## Crystals that contain gallium compared by Fermi velocity and density of states near the Fermi level

Each row is one of 7 crystals that contain gallium, with its calculated Fermi velocity and density of states near the Fermi level. The method was PBE+D3(BJ), and the program was GPAW 26.7.0. Before these calculations, each structure was relaxed with PBE.

| crystal | mean Fermi velocity (×10⁵ m/s) | DOS within 0.2 eV of the Fermi level (states/eV per atom) |
|---|---|---|
| LuGa3 (Cu3Au type) | 8.05 | 0.4 |
| AlGaAsN (R3m) | 4.81 | 0.2 |
| GaCuO2 (R3m) | 1.70 | 0.4 |
| Ga2Au (antifluorite) | 11.77 | 0.3 |
| Ga3Sn (Cm) | 9.69 | 0.3 |
| GaInSbP (P3m1) | 3.46 | 0.2 |
| GaInSbP (R3m) | 3.64 | 0.2 |

No crystal in the table exceeds Ga2Au in Fermi velocity, at 11.77 ×10⁵ m/s. None falls below GaCuO2, at 1.70 ×10⁵ m/s. In this table the density of states near the Fermi level neither rises nor falls with the Fermi velocity in any clear way.